## Crystals that contain lithium, computed effective hole masses

This table holds calculated effective hole masses for 13 crystals that contain lithium. The calculations used PBE as implemented in GPAW. The crystal structures were relaxed beforehand with PBEsol. The mean atomic mass is not a calculated result. It follows from the formula.

\begin{tabular}{lrrr}
\hline
crystal & structure & mean atomic mass (u) & hole mass (mₑ) \\
\hline
LiAl4Ag3O8 & C2 & 35.4 & 4.209 \\
NaLiNb2O6 & R3 & 31.2 & 2.682 \\
NaLiTa2O6 & R3 & 48.8 & 2.288 \\
NaLi2AgH8N4 & C2 & 13.1 & 1.870 \\
LiAlO2 & R-3m & 16.5 & 1.758 \\
LiFeS2O8 & C2/m & 21.2 & 1.736 \\
CsLiTaNbO6 & R3m & 51.0 & 1.681 \\
Li3AlGa2O6 & C2/m & 23.6 & 1.554 \\
Li7VO6 & R3 & 14.0 & 1.089 \\
LiGa2AgS4 & I-42m & 47.8 & 0.865 \\
LiAlPF & P6\_3mc & 21.0 & 0.287 \\
LiIn2AuSe4 & I-4 & 93.7 & 0.182 \\
LiAgH2 & R-3m & 29.2 & 0.040 \\
\hline
\end{tabular}

No trend links the mean atomic mass to the effective hole mass among the listed crystals. Range of the effective hole mass: from 0.040 mₑ for LiAgH2 to 4.209 mₑ for LiAl4Ag3O8. Mean effective hole mass: 2.125 mₑ for the 8 crystals that contain oxygen, 0.649 mₑ for the rest.